## Computed longitudinal speed of sound and mean nearest-neighbour distance of crystals that contain strontium

The table lists 9 crystals that contain strontium. For each one it gives the longitudinal speed of sound and mean nearest-neighbour distance. All values were calculated with PET-OMAD-S in UPET.

| crystal | structure | longitudinal speed of sound (km/s) | mean nearest-neighbour distance (Å) |
|---|---|---|---|
| Sr3Ca3V4O14 | Cmmm | 7.68 | 2.04 |
| SrCuO2 | P4/mmm | 5.93 | 2.10 |
| SrCaSi4 | P2/c | 5.85 | 2.57 |
| Sr4SeO3 | Pm-3m | 5.10 | 2.75 |
| Sr2CaSe3 | P-3m1 | 4.34 | 3.03 |
| Sr3Zn6SbAs5 | P31m | 4.15 | 2.64 |
| SrCa5 | C2/m | 3.80 | 3.88 |
| Sr2Ge | Pnma | 3.63 | 3.17 |
| SrPb2 | CdI2 type | 2.38 | 3.18 |

Crystals with a higher longitudinal speed of sound mostly have a smaller mean nearest-neighbour distance. The rule is not strict, though. The tendency does not hold for Sr4SeO3 and Sr3Zn6SbAs5. With 5.10 km/s against 4.15 km/s, Sr4SeO3 has the higher longitudinal speed of sound, but with 2.75 Å against 2.64 Å, its mean nearest-neighbour distance is larger. Split the table in two. The 3 crystals that contain oxygen average 6.24 km/s in longitudinal speed of sound, the rest 4.03 km/s.